Below are the formation energy and density of 14 crystals that contain vanadium. The values come from LDA calculations done in SIESTA 5.4.2, not from measurement.

| crystal | structure | formation energy (eV/atom) | density (g/cm³) |
|---|---|---|---|
| HfVO4 | I4_1md | -3.337 | 7.6 |
| TaVO5 | P2_1/m | -2.928 | 5.9 |
| TaVW2O11 | R3m | -2.588 | 6.0 |
| Ti4VCN4 | R3m | -2.024 | 5.7 |
| Ta3Nb2VN6 | P3 | -1.794 | 11.1 |
| ZrTi2VC4 | C2/m | -0.811 | 5.8 |
| Ti3VSi4 | Pm | -0.770 | 4.6 |
| TaVC2 | P2/m | -0.617 | 10.9 |
| VPd2 | Immm | -0.320 | 10.8 |
| V2Al | I4/mmm | -0.182 | 5.3 |
| VCrNi8 | P4/m | -0.135 | 9.3 |
| V3ZnCu3Pd | P4mm | -0.043 | 8.7 |
| V13Cu3 | P4/mmm | 0.079 | 7.2 |
| V3Bi2 | R-3m | 0.162 | 10.4 |

Sorting by the formation energy does not put the density in any recognisable order here. Splitting the table helps here: 3 crystals contain titanium, with a mean density of 5.4 g/cm³, while the other crystals average 8.5 g/cm³.

The calculations do not establish that all of these crystals can be made, and a few of them exist only on paper.